## Results for tin-doped crystals: change in volume per atom and distance to the site's neighbours

The following table contains calculated values of the change in volume per atom and distance to the site's neighbours for 10 tin-doped crystals. The calculations were performed in the unnamed code with r2SCAN+rVV10.

<table>
<tr><th>crystal</th><th>crystal structure</th><th>defect</th><th>change in volume (%)</th><th>mean distance to neighbours (Å)</th></tr>
<tr><td>MoTe2</td><td>P6_3/mmc</td><td>Sn-doped, cell of 24 atoms</td><td>3.69</td><td>2.979</td></tr>
<tr><td>MoS2</td><td>P6_3/mmc</td><td>Sn-doped, cell of 24 atoms</td><td>3.42</td><td>2.977</td></tr>
<tr><td>GaAlSb2</td><td>I-42d</td><td>Sn-doped, cell of 32 atoms</td><td>0.06</td><td>2.635</td></tr>
<tr><td>Al4Ga2P3N3</td><td>P3m1</td><td>Sn-doped, cell of 48 atoms</td><td>1.30</td><td>2.489</td></tr>
<tr><td>Sc2O3</td><td>C2/m</td><td>Sn-doped, cell of 30 atoms</td><td>0.96</td><td>2.085</td></tr>
<tr><td>YGaO3</td><td>P6_3cm</td><td>Sn-doped, cell of 30 atoms</td><td>2.86</td><td>2.115</td></tr>
<tr><td>CaP</td><td>P-62m</td><td>Sn-doped, cell of 36 atoms</td><td>2.22</td><td>2.503</td></tr>
<tr><td>Al4TeSeS2</td><td>P3m1</td><td>Sn-doped, cell of 32 atoms</td><td>-0.27</td><td>2.748</td></tr>
<tr><td>GaInN2</td><td>P-4m2</td><td>Sn-doped, −0.5% biaxial strain in the (001) plane, cell of 32 atoms</td><td>0.33</td><td>2.080</td></tr>
<tr><td>Li3TlTe3</td><td>Pm-3m</td><td>Sn-doped, cell of 56 atoms</td><td>-0.09</td><td>2.892</td></tr>
</table>

The values of distance to the site's neighbours do not follow those of change in volume per atom in any recognizable pattern here. For the 3 crystals in the table that contain aluminium, the mean change in volume per atom amounts to 0.36 %. The remaining crystals average 1.91 %.